**Computed maximum atomic spin moment, gap between filled and empty levels and distance to the site's neighbours across molybdenum-doped crystals that contain oxygen**

Below are 6 molybdenum-doped crystals that contain oxygen with their maximum atomic spin moment, gap between filled and empty levels and distance to the site's neighbours, as calculated using the unnamed code with HSE06.

| crystal | crystal structure | defect | max. spin moment of an atom (μB) | gap between filled and empty levels (eV) | mean distance to neighbours (Å) |
|---|---|---|---|---|---|
| Al2O3 | R-3c | Mo-doped, cell of 40 atoms | 1.9 | 4.02 | 2.06 |
| NbGaO4 | P2/c | Mo-doped, cell of 48 atoms | 0.6 | 1.93 | 1.97 |
| ScV2AgO7 | C2 | Mo-doped, cell of 33 atoms | 0.5 | 1.56 | 1.82 |
| TiO2 | rutile | Mo-doped, cell of 48 atoms | 1.2 | 1.47 | 2.00 |
| SrTiO3 | I4/mcm | Mo-doped, cell of 40 atoms | 1.1 | 0.91 | 1.99 |
| Bi2SeO2 | I4/mmm | Mo-doped, cell of 25 atoms | 1.8 | 0.85 | 2.13 |

Crystals with a larger maximum atomic spin moment mostly have a larger distance to the site's neighbours as well, though not in every case. Against the tendency, Mo-doped Al2O3 shows a larger maximum atomic spin moment than Mo-doped Bi2SeO2 (1.9 μB vs. 1.8 μB), while its distance to the site's neighbours is smaller (2.06 Å vs. 2.13 Å). At the top of the distance to the site's neighbours range sits Mo-doped Bi2SeO2 with 2.13 Å. At the bottom is Mo-doped ScV2AgO7 with 1.82 Å.